### Computed volume per atom, shear modulus, bulk modulus and density across crystals that contain tantalum

This table holds calculated volume per atom, shear modulus, bulk modulus and density for 7 crystals that contain tantalum. The method was vdW-DF-cx, and the program was SIESTA 5.4.2.

| crystal | structure | volume per atom (Å³) | shear modulus (GPa) | bulk modulus (GPa) | density (g/cm³) |
|---|---|---|---|---|---|
| TaIr3 | Cu3Au type | 14.75 | 227 | 360 | 21.320 |
| TaRh3 | Cu3Au type | 14.38 | 169 | 295 | 14.136 |
| Ta2VC3 | P-6 | 11.07 | 82 | 263 | 11.220 |
| Ta2VMn | P2/m | 14.88 | 81 | 219 | 13.050 |
| TaNb | CsCl type | 17.72 | 49 | 198 | 12.828 |
| Li2TaSbO6 | R3 | 10.71 | 98 | 133 | 6.397 |
| TaMoTe4 | Pm | 25.47 | 34 | 53 | 8.556 |

Top of the range in shear modulus: TaIr3, 227 GPa. Bottom: TaMoTe4, 34 GPa. A higher shear modulus usually goes with a higher bulk modulus in this table. Compare Li2TaSbO6 and Ta2VMn. Li2TaSbO6 has the higher shear modulus, 98 GPa against 81 GPa. Its bulk modulus, 133 GPa, is still lower than the 219 GPa of Ta2VMn.